## Project table of crystals that contain nickel with degree of spin polarisation near the Fermi level, formation energy, maximum atomic spin moment and density

We ran PBEsol calculations in SIESTA 5.4.2 on 7 crystals that contain nickel and collected their degree of spin polarisation near the Fermi level, formation energy, maximum atomic spin moment and density in the table below.

```
crystal            degree of spin polarisation (%)  formation energy (eV/atom)  max. spin moment of an atom (μB)  density (g/cm³)
InCoNi (P6_3/mmc)                             44.2                      0.2239                               0.6              9.5
NiPd (CsCl type)                              58.5                      0.0887                               0.7             10.9
NiPd (C2/m)                                   78.1                      0.0444                               0.8             10.9
AlCo2Ni (I4/mmm)                              64.9                     −0.2367                               1.2              7.7
Co2NiPt (I4/mmm)                              70.0                     −0.0437                               1.7             13.2
Fe2Ni2O (Cmmm)                                59.2                     −0.3078                               2.9              7.7
FeNiF4 (Cmmm)                                100.0                     −1.8284                               3.8              4.6
```

- Of all the entries, InCoNi has the highest formation energy, at 0.2239 eV/atom, and FeNiF4 has the lowest, at −1.8284 eV/atom.
- If you sort by maximum atomic spin moment, you will see the formation energy fall as the maximum atomic spin moment rises for most of the crystals, though not for every one.
- Take Co2NiPt (maximum atomic spin moment 1.7 μB, formation energy −0.0437 eV/atom) and AlCo2Ni (maximum atomic spin moment 1.2 μB, formation energy −0.2367 eV/atom). The first has the larger maximum atomic spin moment, but its formation energy is higher, which goes against the trend.